### Calculated density and band gap, crystals that contain oxygen

For 16 crystals that contain oxygen, the density and band gap were calculated with PBEsol using GPAW. The results are tabulated below.

| crystal | structure | density (g/cm³) | band gap (eV) |
|---|---|---|---|
| Na4CrSO8 | Amm2 | 2.748 | 2.75 |
| Sc3AlO6 | R3 | 3.989 | 4.37 |
| Al4CdCuO8 | F-43m | 4.843 | 0.00 |
| Ti3O | P312 | 5.002 | 0.00 |
| KLaZrTiO6 | I-4 | 5.415 | 2.66 |
| KLaZr2O6 | P4/mmm | 5.480 | 2.99 |
| Sr2TiNbO6 | I4/m | 5.540 | 0.00 |
| HfSi3O8 | Cmmm | 5.952 | 3.28 |
| TiTaGe2O6 | P4/mmm | 6.427 | 0.00 |
| InCuO3 | R3m | 6.639 | 0.00 |
| GeSnO4 | I4_1/a | 6.803 | 1.21 |
| La2TiFeO6 | P4/mmm | 6.906 | 0.00 |
| WO3 | P4/nmm | 6.926 | 0.52 |
| YBi2ClO4 | P4/mmm | 7.742 | 1.29 |
| ZrHfO4 | R-3m | 8.604 | 3.42 |
| InAuO | P-42m | 9.160 | 0.00 |

Comparing the density with the band gap gave no clear pattern for this set.